## Minimum direct gaps computed for a set of crystals of four elements

Below are the calculated minimum direct gaps of 10 crystals of four elements. The calculations used MGGAC as implemented in VASP. The crystal structures used here had been relaxed beforehand with r2SCAN. The mean atomic mass is not a result of the calculations, but follows directly from the chemical formula.

```
crystal,structure,minimum direct gap (eV),mean atomic mass (u)
ZrAl2PbO6,R32,2.81,44.84
Al2GaAsN2,Cm,0.19,37.77
ZnAu2SiS4,Pmn2_1,2.30,76.96
Al2GaInP4,Amm2,2.28,45.30
KInP2S7,C2,3.09,40.03
Al2GaPN2,Cm,0.80,30.45
La2ZrPbO6,R32,2.10,67.22
CuCSN,P6_3mc,2.91,30.41
HfTiPb2O6,P4/mmm,1.96,73.68
Al4InSb4P,I-4,2.20,74.08
```

In this table, minimum direct gap and mean atomic mass show no clear relation to each other. ZnAu2SiS4 and Al2GaInP4 have nearly the same minimum direct gap (2.30 eV and 2.28 eV), yet their mean atomic masses differ clearly: 76.96 u and 45.30 u. The minimum direct gap ranges from 0.19 eV for Al2GaAsN2 to 3.09 eV for KInP2S7.